Calculations with PBE in VASP were made for 14 crystals that contain potassium, and the density and volume per atom obtained from them are listed below. The mean atomic mass was derived from the formula of each crystal rather than from the calculations.

| crystal | structure | density (g/cm³) | volume per atom (Å³) | mean atomic mass (u) |
|---|---|---|---|---|
| KScSe2 | Pmmn | 3.753 | 26.77 | 60.5 |
| KGeO | P6mm | 2.218 | 31.87 | 42.6 |
| KTe2Cl | P6/mmm | 3.303 | 41.45 | 82.4 |
| K3Pb | Fm-3m | 2.905 | 46.37 | 81.1 |
| KI | NiAs type | 2.939 | 46.89 | 83.0 |
| K4CuPb | F-43m | 2.799 | 42.23 | 71.2 |
| K3CO | Pm-3m | 1.686 | 28.63 | 29.1 |
| KZr2 | fluorite | 4.012 | 30.57 | 73.8 |
| KBa | P4/mmm | 2.159 | 67.84 | 88.2 |
| K2As3 | P-3m1 | 3.208 | 31.36 | 60.6 |
| KH | P6_3/mmc | 1.219 | 27.32 | 20.1 |
| KNd2Sb3 | P-4m2 | 6.064 | 31.62 | 115.5 |
| KGe2 | P4/nmm | 3.645 | 28.00 | 61.5 |
| KTaO3 | I4mm | 4.979 | 17.88 | 53.6 |

The volume per atom and the mean atomic mass went largely together: a larger volume per atom usually came with a higher mean atomic mass. One exception was KGeO: its volume per atom was larger than that of KGe2 (31.87 Å³ against 28.00 Å³), yet its mean atomic mass, 42.6 u, was lower than the 61.5 u of KGe2. Similarly, K3Pb showed a larger volume per atom than KNd2Sb3 (46.37 Å³ and 31.62 Å³, respectively) and nevertheless a mean atomic mass that was lower (81.1 u and 115.5 u). For K2As3 and KNd2Sb3, the volume per atom was almost the same (31.36 Å³ and 31.62 Å³), while the mean atomic mass was not (60.6 u and 115.5 u).